**Computed mean nearest-neighbour distance and density for crystals that contain tungsten**

For 10 crystals that contain tungsten, the mean nearest-neighbour distance and density were computed with PBE using VASP, and the results are given in the table.

```
crystal,structure,mean nearest-neighbour distance (Å),density (g/cm³)
TaW3Si8,Pmmm,2.633,9.51
ZrHfW2N4,P-3m1,2.226,12.96
WSi3O8,C2,1.650,3.26
TiWO5,Pmma,1.880,6.12
WMoO6,R-3m,1.912,5.57
TlW3O9,P6mm,2.016,8.02
TiWN2,R-3m,2.132,10.87
AlW3,Immm,2.691,15.19
TaNb2W4,Fmm2,2.757,15.48
GaCuW2O8,P2,1.903,7.82
```

At 15.48 g/cm³, TaNb2W4 has the highest density in the table, and WSi3O8, at 3.26 g/cm³, has the lowest. Crystals with a larger mean nearest-neighbour distance generally have a higher density as well.

Against this tendency, the density of TaW3Si8 is lower than that of ZrHfW2N4, 9.51 g/cm³ as opposed to 12.96 g/cm³, even though TaW3Si8 has the larger mean nearest-neighbour distance of the two (2.633 Å as opposed to 2.226 Å). For the 5 crystals that contain oxygen, the mean density comes to 6.16 g/cm³, whereas the other crystals average 12.80 g/cm³.

With PBE, calculated volumes tend to be slightly too large, which makes densities slightly too low.